**Computed values of formation energy and lattice parameter a for crystals of space group P6_322 that contain nitrogen**

I used the unnamed code with PBEsol to calculate the formation energy and lattice parameter a for 9 crystals of space group P6_322 that contain nitrogen. The table gives the values I obtained.

| crystal | formation energy (eV/atom) | a (Å) |
|---|---|---|
| Zr3C2N | -1.123 | 5.62 |
| Zr3N | -1.029 | 5.60 |
| Zr3CN2 | -1.506 | 5.53 |
| Mg3N | -0.278 | 5.39 |
| Ti3N | -1.082 | 5.09 |
| W3N | -0.144 | 5.06 |
| Mo3N | -0.296 | 5.03 |
| V3N | -0.792 | 4.78 |
| Ni3N | -0.048 | 4.55 |

As far as I can see, the lattice parameter a tends to be smaller where the formation energy is higher, with some exceptions. For Mg3N and V3N, the relation is reversed. The formation energy of Mg3N is higher (-0.278 eV/atom against -0.792 eV/atom), but its lattice parameter a is larger (5.39 Å against 4.78 Å). For the 3 crystals that contain zirconium, I got a mean lattice parameter a of 5.58 Å, compared with 4.98 Å for all other crystals in the table.